**Formation energy, density and minimum direct gap across crystals of three elements**

Here we give the formation energy, density and minimum direct gap for 12 crystals of three elements. These are calculated values, obtained with PBEsol in VASP. The mean atomic mass depends only on the formula, so it is not a result of the calculations.

```
crystal      structure  formation energy (eV/atom)  density (g/cm³)  minimum direct gap (eV)  mean atomic mass (u)
TaIrSi    half-Heusler                     -0.7373             13.0                     1.38                   134
HgPb3S4           R-3m                     -0.4167              8.1                     0.48                   119
InSbSe3             Cc                     -0.3058              5.7                     1.03                    95
BaPbCl6           R-3m                     -1.3614              4.1                     0.39                    70
Ba3NiO4         I4/mmm                     -2.1931              6.6                     1.48                    67
Ba3As2O8          R-3m                     -2.3838              5.7                     4.48                    53
AlHSe2            Pnma                     -0.5050              4.0                     2.05                    46
KBiF6         P4_2/mcm                     -2.2118              4.2                     2.99                    45
BaCO3              R3m                     -2.3286              4.4                     4.61                    39
Ca2Nb2O7        Cmc2_1                     -3.0356              4.4                     3.14                    34
MgGa2O4         spinel                     -2.2482              5.2                     3.26                    33
Be2SeS           I-42d                     -0.9416              3.5                     2.61                    32
```

The density ranges from 3.5 g/cm³ for Be2SeS to 13.0 g/cm³ for TaIrSi. Sorting the table by density shows the mean atomic mass mostly increasing along with it. The rule does not hold for every pair. Although MgGa2O4 has the higher density (5.2 g/cm³, compared with 4.1 g/cm³ for BaPbCl6), its mean atomic mass of 33 u is lower than the 70 u of BaPbCl6. The lower density of BaPbCl6 despite its heavier atoms comes from the room they occupy. Each atom takes up 28.1 Å³, compared with 10.5 Å³ in MgGa2O4.